Below are the calculated Fermi velocity and density of states near the Fermi level of 9 crystals that contain oxygen. All values come from LAK calculations in VASP. The geometries were taken from an earlier relaxation with PBEsol.

```
crystal	structure	mean Fermi velocity (×10⁵ m/s)	DOS within 0.2 eV of the Fermi level (states/eV per atom)
In2CO	P3m1	4.256	0.170
RhO2	fluorite	4.637	0.445
YAuO2	P3m1	3.710	0.229
CdCuO2	P4/mmm	3.659	0.527
NiHgO2	R-3m	2.981	0.543
NaInO	P4/mmm	7.640	0.171
ZnCuO2	P-4m2	2.440	0.362
Tl2CO	P3m1	4.547	0.197
LiBTeO	Pmm2	9.997	0.156
```

The Fermi velocity and the density of states near the Fermi level tend to run in opposite directions: a higher Fermi velocity usually comes with a lower density of states near the Fermi level. RhO2 and In2CO run against this tendency. The Fermi velocity is 4.637 ×10⁵ m/s for RhO2 and 4.256 ×10⁵ m/s for In2CO, but the density of states near the Fermi level of RhO2, 0.445 states/eV per atom, is higher than that of In2CO, 0.170 states/eV per atom. The density of states near the Fermi level ranges from 0.156 states/eV per atom for LiBTeO to 0.543 states/eV per atom for NiHgO2.